### Crystals of space group P-3m1 compared by minimum optical phonon frequency, elastic constant C33, formation energy and elastic constant C11

The table below holds calculated values of minimum optical phonon frequency, elastic constant C33, formation energy and elastic constant C11 for 10 crystals of space group P-3m1. All of them come from PET-MAD-S 1.6 runs in UPET 0.3.1.

| crystal | min. optical phonon at Γ (cm⁻¹) | C33 (GPa) | formation energy (eV/atom) | C11 (GPa) |
|---|---|---|---|---|
| InAu3Ge4 | 14 | 94.08 | 0.1440 | 86 |
| Ge2SnS3 | -120 | 85.25 | -0.2441 | 99 |
| Ge2PbSe3 | -81 | 83.91 | -0.3000 | 96 |
| HfRu2N3 | -167 | 454.01 | -0.3604 | 509 |
| Cd2NF | -126 | 176.32 | -0.5532 | 171 |
| ScAg3Bi2Se6 | 16 | 76.48 | -0.6283 | 98 |
| Ti2MoN3 | 140 | 385.12 | -1.4106 | 438 |
| K2AgBr3 | 42 | 30.51 | -1.5557 | 30 |
| YSc2N3 | 148 | 381.54 | -2.0983 | 357 |
| MgPb2F6 | -181 | 100.94 | -2.8912 | 74 |

The formation energy peaks at 0.1440 eV/atom for InAu3Ge4 and bottoms out at -2.8912 eV/atom for MgPb2F6. Sorting by the formation energy leaves the minimum optical phonon frequency without any clear pattern. Crystals that contain germanium (3 of them) reach a mean formation energy of -0.1334 eV/atom, against -1.3568 eV/atom for the rest. Some frequencies in the table carry a minus sign. The sign stands for an imaginary frequency, and an imaginary frequency means that this form of the structure is not stable.